Listed here are 11 crystals that contain hafnium together with their volume per atom, bulk modulus and Young's modulus. The values were computed with PET-MAD-S 1.6+D3(BJ) in UPET.

| crystal | volume per atom (Å³) | bulk modulus (GPa) | Young's modulus (GPa) |
|---|---|---|---|
| HfSi4GeN8 (F-43m) | 9.224 | 260.16 | 364.4 |
| HfSiC2 (P3m1) | 12.965 | 174.43 | 186.4 |
| Hf3SiGe2N8 (Pm) | 13.931 | 156.15 | 93.7 |
| CaHfS3 (R32) | 23.074 | 76.48 | 84.6 |
| HfSiO4 (F-43m) | 22.825 | 109.54 | 56.8 |
| Hf2Se3S (P-3m1) | 24.399 | 34.51 | 56.5 |
| HfSeS (P2/m) | 23.904 | 33.39 | 55.4 |
| ZrHfSe2S2 (P3m1) | 23.823 | 34.37 | 54.4 |
| HfTiBr8 (P2) | 30.864 | 13.00 | 19.7 |
| ZrHfCl8 (P2) | 27.266 | 12.35 | 19.6 |
| HfTiBr6Cl2 (P2) | 29.931 | 12.75 | 15.7 |

A larger volume per atom mostly goes together with a lower bulk modulus in this table. An exception is found in HfTiBr8 and ZrHfCl8: the volume per atom of HfTiBr8 is larger (30.864 Å³ against 27.266 Å³), but its bulk modulus of 13.00 GPa is higher than the 12.35 GPa of ZrHfCl8. For the 4 entries that contain silicon, the mean volume per atom comes to 14.736 Å³. The rest of the table averages 26.180 Å³.